**Calculated densities of states near the Fermi level of crystals of the NiAs type**

Calculations with LDA, carried out in ABINIT 10.8.3, gave the densities of states near the Fermi level of 7 crystals of the NiAs type shown in the table. These calculations were performed on structures previously relaxed with PBEsol. The values of mean atomic mass were taken from the formulas and were not part of the computed results.

| crystal | mean atomic mass (u) | DOS within 0.2 eV of the Fermi level (states/eV per atom) |
|---|---|---|
| MoN | 55.0 | 0.80 |
| NbN | 53.5 | 0.20 |
| PdBi | 157.7 | 0.48 |
| SiC | 20.0 | 0.12 |
| TiN | 30.9 | 0.35 |
| GeSn | 95.7 | 0.52 |
| TiBi | 128.4 | 0.96 |

The highest density of states near the Fermi level in the set belonged to TiBi, at 0.96 states/eV per atom, while SiC had the lowest density of states near the Fermi level, at 0.12 states/eV per atom. In most cases, a higher density of states near the Fermi level was accompanied by a higher mean atomic mass. For MoN and PdBi, the relation was reversed: MoN had the higher density of states near the Fermi level (0.80 states/eV per atom, compared with 0.48 states/eV per atom), yet its mean atomic mass (55.0 u) was lower than that of PdBi (157.7 u).